**Results for crystals that contain palladium: density and volume per atom**

Using the unnamed code and r2SCAN, we obtained the density and volume per atom of 18 crystals that contain palladium, listed in the table that follows. The mean atomic mass needs no calculation beyond the formula of each crystal.

| crystal | structure | density (g/cm³) | mean atomic mass (u) | volume per atom (Å³) |
|---|---|---|---|---|
| Rb2AgPdF6 | I4/mmm | 5.05 | 49.9 | 16.4 |
| Co3Pd2Si10 | C2/m | 5.42 | 44.7 | 13.7 |
| Co2Pd3Si10 | I4/mmm | 5.53 | 47.9 | 14.4 |
| PdSi2 | Pnnm | 5.68 | 54.2 | 15.8 |
| Nb2Pd3Se8 | Pbam | 6.19 | 87.4 | 23.5 |
| Ba2PdO3 | Immm | 6.78 | 71.5 | 17.5 |
| PdSe2 | Pa-3 | 7.24 | 88.1 | 20.2 |
| LiPd | CsCl type | 7.26 | 56.7 | 13.0 |
| ZrPdSi | P-62m | 7.58 | 75.2 | 16.5 |
| NaPdPb | Fmmm | 8.36 | 112.2 | 22.3 |
| CaPd5Se | P4/mmm | 9.03 | 93.0 | 17.1 |
| Ni6Cu2PdSn3 | P-3m1 | 9.86 | 78.5 | 13.2 |
| TiPd7 | I4/mmm | 11.08 | 99.1 | 14.9 |
| TiNbPd14 | Cmmm | 11.28 | 101.9 | 15.0 |
| PdIr3Si4 | Pm | 11.48 | 99.4 | 14.4 |
| Au2PdSn | P-6m2 | 12.39 | 154.8 | 20.7 |
| TaPd8 | I4/mmm | 12.67 | 114.7 | 15.0 |
| TaPd2 | I4/mmm | 13.81 | 131.3 | 15.8 |

At the top end of the density values sits TaPd2 with 13.81 g/cm³. At the bottom end is Rb2AgPdF6 with 5.05 g/cm³. As a rule, though not a strict one, the mean atomic mass increases along with the density.

Compare LiPd and Nb2Pd3Se8. LiPd has the higher density, 7.26 g/cm³ against 6.19 g/cm³, yet the mean atomic mass of LiPd, at 56.7 u, is lower than the 87.4 u of Nb2Pd3Se8. The lower density of Nb2Pd3Se8 comes from its larger volume per atom. It has 23.5 Å³, compared with 13.0 Å³ for LiPd, and this outweighs its heavier atoms.